The table below lists the gap between filled and empty levels, maximum atomic spin moment and defect formation energy of 9 point defects in crystals that contain iodine, as calculated with PBEsol in GPAW.

| crystal | crystal structure | defect | gap between filled and empty levels (eV) | max. spin moment of an atom (μB) | defect formation energy (eV) |
|---|---|---|---|---|---|
| Cs3RbI2Br2 | R-3m | Br vacancy, cell of 31 atoms | 0.046 | 0.0 | 4.07 |
| Ca2IN | R-3m | I vacancy, cell of 27 atoms | 0.402 | 0.0 | 3.21 |
| BaIBr | – | I vacancy, sheet, cell of 35 atoms | 0.852 | 0.0 | 3.62 |
| BaSrPI | R3m | Ba vacancy, cell of 27 atoms | 0.217 | 0.2 | 4.71 |
| KI | rock salt | I interstitial, cell of 33 atoms | 0.000 | 0.2 | 4.95 |
| Rb2IBr | P4/mmm | H interstitial, cell of 33 atoms | 1.697 | 0.2 | 2.11 |
| Cs2Mg2I3Br3 | P-6m2 | Mg vacancy, cell of 29 atoms | 0.000 | 0.2 | 5.01 |
| NaI | rock salt | I interstitial, cell of 33 atoms | 0.359 | 0.2 | 4.55 |
| Li4PbSe2I2 | P4/mmm | Pb-on-Se antisite, cell of 36 atoms | 0.442 | 0.3 | 4.00 |

The gap between filled and empty levels and the defect formation energy are seen to move in opposite directions in most cases, so that crystals with a larger gap between filled and empty levels tend to show a lower defect formation energy. If the I vacancy in BaIBr is compared with the I vacancy in Ca2IN, the tendency is seen to be reversed. The gap between filled and empty levels of the I vacancy in BaIBr (0.852 eV) is larger than that of the I vacancy in Ca2IN (0.402 eV), whereas its defect formation energy (3.62 eV) is higher than that of the I vacancy in Ca2IN (3.21 eV). Of the crystals listed, the Mg vacancy in Cs2Mg2I3Br3 has the highest defect formation energy (5.01 eV), while the H interstitial in Rb2IBr has the lowest defect formation energy (2.11 eV).

The defects are neutral, and their energies are given for atoms exchanged with the pure elements.